This table collects 10 point defects in crystals that contain nickel. Their substitution energy, distance to the site's neighbours and density of states near the Fermi level were calculated with the unnamed code at the PBEsol level.

```json
[
  {"crystal": "CrNiSe2", "crystal structure": "P-3m1", "defect": "Bi-doped, cell of 36 atoms", "substitution energy (eV)": 1.58, "mean distance to neighbours (Å)": 2.6851, "DOS within 0.4 eV of the Fermi level (states/eV per atom)": 0.7},
  {"crystal": "FeNi3", "crystal structure": "Cu3Au type", "defect": "Ru-doped, cell of 32 atoms", "substitution energy (eV)": 0.99, "mean distance to neighbours (Å)": 2.4958, "DOS within 0.4 eV of the Fermi level (states/eV per atom)": 0.9},
  {"crystal": "NiMoP", "crystal structure": "P-62m", "defect": "Pt-doped, cell of 27 atoms", "substitution energy (eV)": 0.92, "mean distance to neighbours (Å)": 2.6314, "DOS within 0.4 eV of the Fermi level (states/eV per atom)": 0.6},
  {"crystal": "TaCo3Ni3Mo", "crystal structure": "Amm2", "defect": "V-doped, cell of 32 atoms", "substitution energy (eV)": 0.48, "mean distance to neighbours (Å)": 2.4992, "DOS within 0.4 eV of the Fermi level (states/eV per atom)": 0.8},
  {"crystal": "V3Ni", "crystal structure": "Pm-3n", "defect": "Nb-doped, cell of 32 atoms", "substitution energy (eV)": 0.39, "mean distance to neighbours (Å)": 2.7288, "DOS within 0.4 eV of the Fermi level (states/eV per atom)": 1.3},
  {"crystal": "Al5Ni3", "crystal structure": "C2/m", "defect": "Ga-doped, cell of 32 atoms", "substitution energy (eV)": 0.19, "mean distance to neighbours (Å)": 2.6446, "DOS within 0.4 eV of the Fermi level (states/eV per atom)": 0.4},
  {"crystal": "CoNiPt2Si4", "crystal structure": "Pm", "defect": "Fe-doped, cell of 32 atoms", "substitution energy (eV)": -0.02, "mean distance to neighbours (Å)": 2.5014, "DOS within 0.4 eV of the Fermi level (states/eV per atom)": 0.3},
  {"crystal": "In2Ni3Se2", "crystal structure": "R-3m", "defect": "Pt-doped, cell of 28 atoms", "substitution energy (eV)": -0.11, "mean distance to neighbours (Å)": 2.4287, "DOS within 0.4 eV of the Fermi level (states/eV per atom)": 0.5},
  {"crystal": "Ta2Ni3", "crystal structure": "P4/nmm", "defect": "Hf-doped, cell of 40 atoms", "substitution energy (eV)": -0.40, "mean distance to neighbours (Å)": 2.6278, "DOS within 0.4 eV of the Fermi level (states/eV per atom)": 0.5},
  {"crystal": "NiSi2", "crystal structure": "fluorite", "defect": "Co-doped, cell of 24 atoms", "substitution energy (eV)": -0.73, "mean distance to neighbours (Å)": 2.2988, "DOS within 0.4 eV of the Fermi level (states/eV per atom)": 0.2}
]
```

At the upper end of the substitution energy range is Bi-doped CrNiSe2, with 1.58 eV. At the lower end is Co-doped NiSi2, with -0.73 eV. There is a general trend in the table for the substitution energy to be higher where the density of states near the Fermi level is higher. An example that goes the other way: the density of states near the Fermi level of Nb-doped V3Ni (1.3 states/eV per atom) is higher than that of Bi-doped CrNiSe2 (0.7 states/eV per atom), and still Nb-doped V3Ni has a lower substitution energy, 0.39 eV compared with 1.58 eV. Hf-doped Ta2Ni3 and Fe-doped CoNiPt2Si4 also go against the tendency: Hf-doped Ta2Ni3 has the higher density of states near the Fermi level of the two (0.5 states/eV per atom against 0.3 states/eV per atom), yet its substitution energy is lower (-0.40 eV against -0.02 eV). Defect energies are given for neutral defects, with atoms exchanged with the pure elements.